Below are 12 films with (11-20) faces that contain arsenic. The columns give their ionisation energy and mean nearest-neighbour distance. These values come from PBEsol calculations in VASP 6.6.1.

```
crystal,crystal structure,film,ionisation energy (eV),mean nearest-neighbour distance (Å)
GaInAsP(11-20),P3m1,8.1 Å,5.232,2.421
GaTlAsP(11-20),R3m,4.1 Å,5.186,2.398
GaIn4As5(11-20),R3m,6.4 Å,4.947,2.575
Ga2In2AsP2N(11-20),–,"8 Å, N at the surface",5.227,2.193
Ga2In3Sb2As3(11-20),R3m,4.3 Å,5.024,2.545
GaAlAs2(11-20),R3m,8.0 Å,5.191,2.436
Al2B3As5(11-20),R3m,5.4 Å,4.600,2.075
GaIn4As2P3(11-20),R3m,4.2 Å,5.325,2.463
Al3Ga2Sb2As3(11-20),R3m,6.2 Å,5.052,2.514
In5Sb3AsP(11-20),R3m,4.5 Å,4.981,2.643
Ga3In2As4P(11-20),R3m,4.1 Å,5.256,2.414
AlGaInAs3(11-20),P3m1,4.1 Å,5.359,2.439
```

Knowing the ionisation energy does not help to predict the mean nearest-neighbour distance for these crystals.